Calculated mean nearest-neighbour distance and ionisation energy of films with (001) faces

Calculations with PBE, performed in VASP, provide the mean nearest-neighbour distance and ionisation energy of the 13 films with (001) faces shown below.

| crystal | crystal structure | film | mean nearest-neighbour distance (Å) | ionisation energy (eV) |
|---|---|---|---|---|
| LuN(001) | rock salt | 11.9 Å | 2.31 | 3.32 |
| SrO(001) | rock salt | 7.8 Å | 2.54 | 3.58 |
| NaSb(001) | P2_1/c | 5.6 Å | 3.04 | 3.63 |
| PbS(001) | rock salt | 11.8 Å | 2.75 | 4.48 |
| PtSb2(001) | Pa-3 | 6.5 Å | 2.62 | 4.58 |
| MgTe(001) | – | 12 Å, Te at the surface | 2.88 | 5.05 |
| TlI(001) | rock salt | 10.7 Å | 3.48 | 5.38 |
| HfO2(001) | rutile | 14.6 Å | 2.02 | 5.58 |
| MgTi2O5(001) | Cmcm | 5.1 Å | 1.82 | 6.01 |
| TiO2(001) | I4_1/amd | 7.3 Å | 1.95 | 6.26 |
| TaAlO4(001) | P2/c | 4.9 Å | 1.84 | 6.77 |
| GeSnO4(001) | P2_1/c | 5.0 Å | 1.84 | 7.38 |
| SiO2(001) | P4_12_12 | 10.6 Å | 1.60 | 8.11 |

Crystals with a larger mean nearest-neighbour distance generally have a lower ionisation energy. Compared with LuN(001), TlI(001) has a larger mean nearest-neighbour distance (3.48 Å versus 2.31 Å) but a higher ionisation energy (5.38 eV versus 3.32 eV), contrary to the general pattern.